## Crystals of space group Imm2: band gap, effective electron mass and mean nearest-neighbour distance

This section collects band gap, effective electron mass and mean nearest-neighbour distance for 16 crystals of space group Imm2. The values are results of PBEsol calculations carried out with VASP.

```json
[
  {"crystal": "Mg2HgSeS2", "band gap (eV)": 1.278, "electron mass (mₑ)": 0.178, "mean nearest-neighbour distance (Å)": 2.4842},
  {"crystal": "Mg2HgTe2Se", "band gap (eV)": 0.941, "electron mass (mₑ)": 0.109, "mean nearest-neighbour distance (Å)": 2.7026},
  {"crystal": "Al3Sb2As", "band gap (eV)": 0.955, "electron mass (mₑ)": 0.351, "mean nearest-neighbour distance (Å)": 2.5361},
  {"crystal": "Mg2ZnBe2O5", "band gap (eV)": 3.001, "electron mass (mₑ)": 0.392, "mean nearest-neighbour distance (Å)": 1.7606},
  {"crystal": "Zn3Hg2SeS4", "band gap (eV)": 0.462, "electron mass (mₑ)": 0.071, "mean nearest-neighbour distance (Å)": 2.3875},
  {"crystal": "Mg2Zn2SiGeO8", "band gap (eV)": 2.434, "electron mass (mₑ)": 0.300, "mean nearest-neighbour distance (Å)": 1.8213},
  {"crystal": "SrSn6N8", "band gap (eV)": 1.524, "electron mass (mₑ)": 0.517, "mean nearest-neighbour distance (Å)": 2.0670},
  {"crystal": "AlGa4In2P7", "band gap (eV)": 1.250, "electron mass (mₑ)": 0.283, "mean nearest-neighbour distance (Å)": 2.4003},
  {"crystal": "Al2Ga3As5", "band gap (eV)": 0.952, "electron mass (mₑ)": 0.062, "mean nearest-neighbour distance (Å)": 2.4542},
  {"crystal": "HfSi2GeO8", "band gap (eV)": 2.767, "electron mass (mₑ)": 0.384, "mean nearest-neighbour distance (Å)": 1.8069},
  {"crystal": "AlGa4In2N7", "band gap (eV)": 0.808, "electron mass (mₑ)": 0.127, "mean nearest-neighbour distance (Å)": 1.9848},
  {"crystal": "Sc2Ga2InN5", "band gap (eV)": 1.400, "electron mass (mₑ)": 0.354, "mean nearest-neighbour distance (Å)": 2.1547},
  {"crystal": "Cs4SnTeS3", "band gap (eV)": 1.811, "electron mass (mₑ)": 0.643, "mean nearest-neighbour distance (Å)": 2.9383},
  {"crystal": "Al3BiAsP", "band gap (eV)": 0.634, "electron mass (mₑ)": 0.107, "mean nearest-neighbour distance (Å)": 2.4832},
  {"crystal": "Mg3Zn4O7", "band gap (eV)": 1.538, "electron mass (mₑ)": 0.245, "mean nearest-neighbour distance (Å)": 1.9694},
  {"crystal": "HfSi2SnO8", "band gap (eV)": 2.852, "electron mass (mₑ)": 0.333, "mean nearest-neighbour distance (Å)": 1.8107}
]
```

At the upper end of the effective electron mass column stands Cs4SnTeS3 with 0.643 mₑ. At the lower end stands Al2Ga3As5 with 0.062 mₑ. When the crystals are compared pairwise, the one with the larger band gap mostly has the larger effective electron mass too. Not every pair follows the rule. For HfSi2SnO8 the band gap is 2.852 eV and for SrSn6N8 it is 1.524 eV, yet the effective electron mass of HfSi2SnO8 (0.333 mₑ) is smaller than that of SrSn6N8 (0.517 mₑ). A further exception appears for Mg3Zn4O7 and Al3Sb2As. Here Mg3Zn4O7 has a larger band gap, 1.538 eV compared with 0.955 eV, but an effective electron mass that is smaller, 0.245 mₑ compared with 0.351 mₑ. If the table is split into the 3 crystals that contain tin and the remainder, the mean effective electron mass is 0.498 mₑ in the first group and 0.228 mₑ in the second. A similar band gap does not imply a similar effective electron mass here. For SrSn6N8 the band gap is 1.524 eV and the effective electron mass 0.517 mₑ, for Mg3Zn4O7 the band gap is 1.538 eV and the effective electron mass 0.245 mₑ.